Here we have 9 crystals that contain oxygen. Their band gap on the k-point mesh and net spin moment per atom outside the frozen 4f shells were computed with r2SCAN, using VASP 6.6.1. Before these calculations, the crystal structures were relaxed with a different method, PBE+U. Gaps under 0.1 eV are given as zero. The mean atomic mass column is not a result of the calculations but follows from the formula.

```
crystal,structure,gap on the k-point mesh (eV),mean atomic mass (u),"net moment per atom, without frozen 4f (μB)"
TmFeO3,Cc,0.8,54.55,0.000
Er2CoO4,Cmce,1.1,65.35,0.000
Ho2FeTcO6,I4/m,0.6,57.87,0.100
BaSmNi2O5,P4/mmm,0.0,53.90,0.133
Nd2NiPtO6,P2_1/c,1.7,63.82,0.200
TmMn3Fe4O12,Immm,0.3,37.46,0.200
TmCrTeO6,P-31c,2.4,49.39,0.333
SmMn4Cu3O12,Im-3,0.0,37.64,0.800
NdMn5Cu2O12,Immm,0.0,36.90,0.999
```

For TmMn3Fe4O12 the mean atomic mass is 37.46 u, for NdMn5Cu2O12 it is 36.90 u, which is nearly the same. The net spin moment per atom outside the frozen 4f shells, however, is 0.200 μB for TmMn3Fe4O12 and 0.999 μB for NdMn5Cu2O12. For most of these crystals, a higher mean atomic mass goes along with a smaller net spin moment per atom outside the frozen 4f shells. The tendency does not hold for Nd2NiPtO6 compared with TmFeO3. Although the mean atomic mass of Nd2NiPtO6 is higher, at 63.82 u against 54.55 u, its net spin moment per atom outside the frozen 4f shells of 0.200 μB is larger than the 0.000 μB of TmFeO3. Averaged over the 3 crystals that contain manganese, the net spin moment per atom outside the frozen 4f shells is 0.666 μB, compared with 0.128 μB for the rest.